The table lists the density of states near the Fermi level, surface energy and work function of 12 films with (001) faces. All values were calculated with PBEsol in PySCF.

```json
[
  {"crystal": "Ir(001)", "crystal structure": "fcc", "film": "3.8 Å", "DOS within 0.2 eV of the Fermi level (states/eV per atom)": 2.16, "surface energy (J/m²)": 5.11, "work function (eV)": 2.1},
  {"crystal": "Pd(001)", "crystal structure": "fcc", "film": "11.6 Å", "DOS within 0.2 eV of the Fermi level (states/eV per atom)": 2.09, "surface energy (J/m²)": 1.96, "work function (eV)": 5.1},
  {"crystal": "Ru(001)", "crystal structure": "fcc", "film": "9.4 Å", "DOS within 0.2 eV of the Fermi level (states/eV per atom)": 1.37, "surface energy (J/m²)": 3.63, "work function (eV)": 5.1},
  {"crystal": "CsSi(001)", "crystal structure": "Cmcm", "film": "5.8 Å", "DOS within 0.2 eV of the Fermi level (states/eV per atom)": 1.00, "surface energy (J/m²)": 0.38, "work function (eV)": 2.6},
  {"crystal": "Ta(001)", "crystal structure": "bcc", "film": "14.8 Å", "DOS within 0.2 eV of the Fermi level (states/eV per atom)": 0.96, "surface energy (J/m²)": 2.83, "work function (eV)": 3.9},
  {"crystal": "Re2SiGe(001)", "crystal structure": "P2_1", "film": "9.7 Å", "DOS within 0.2 eV of the Fermi level (states/eV per atom)": 0.69, "surface energy (J/m²)": 2.44, "work function (eV)": 4.8},
  {"crystal": "HfMoSi(001)", "crystal structure": "Pnma", "film": "8.1 Å", "DOS within 0.2 eV of the Fermi level (states/eV per atom)": 0.61, "surface energy (J/m²)": 2.76, "work function (eV)": 4.6},
  {"crystal": "Al2Cu(001)", "crystal structure": "P2/m", "film": "6.6 Å", "DOS within 0.2 eV of the Fermi level (states/eV per atom)": 0.49, "surface energy (J/m²)": 1.12, "work function (eV)": 4.5},
  {"crystal": "LaS(001)", "crystal structure": "rock salt", "film": "11.6 Å", "DOS within 0.2 eV of the Fermi level (states/eV per atom)": 0.47, "surface energy (J/m²)": 0.69, "work function (eV)": 2.3},
  {"crystal": "Al12Mo(001)", "crystal structure": "Im-3", "film": "7.5 Å", "DOS within 0.2 eV of the Fermi level (states/eV per atom)": 0.39, "surface energy (J/m²)": 1.28, "work function (eV)": 4.1},
  {"crystal": "PtIrSi2(001)", "crystal structure": "P2_1/m", "film": "18.1 Å", "DOS within 0.2 eV of the Fermi level (states/eV per atom)": 0.23, "surface energy (J/m²)": 2.31, "work function (eV)": 4.9},
  {"crystal": "GdP(001)", "crystal structure": "rock salt", "film": "14.1 Å", "DOS within 0.2 eV of the Fermi level (states/eV per atom)": 0.11, "surface energy (J/m²)": 0.87, "work function (eV)": 4.0}
]
```

The surface energy does not follow the work function in any clear way. Neither rises nor falls with the other.